Listed below are the Young's modulus, elastic constant C11 and volume per atom of 9 crystals with the rock-salt structure. All values were calculated at the PET-OMAD-S level, with UPET used throughout.

| crystal | Young's modulus (GPa) | C11 (GPa) | volume per atom (Å³) |
|---|---|---|---|
| SnSb | 69.89 | 127 | 28.124 |
| CaSe | 79.14 | 111 | 25.255 |
| LaS | 80.30 | 200 | 24.694 |
| NiSe | 96.98 | 259 | 14.679 |
| TaAs | 107.02 | 333 | 17.730 |
| YS | 107.07 | 245 | 20.319 |
| ScS | 147.67 | 268 | 17.023 |
| ZnO | 187.96 | 239 | 9.714 |
| NbC | 343.73 | 535 | 11.030 |

A tendency is observed for the Young's modulus to be lower where the volume per atom is larger. YS goes against this: its volume per atom is larger than that of NiSe (20.319 Å³ against 14.679 Å³), yet its Young's modulus is higher (107.07 GPa against 96.98 GPa). Of all entries, SnSb has the largest volume per atom and ZnO the smallest, with 28.124 Å³ and 9.714 Å³ respectively. Descending one group in the series ScS 17.023 Å³, YS 20.319 Å³, LaS 24.694 Å³, with all other elements unchanged, leads to a higher volume per atom at each step.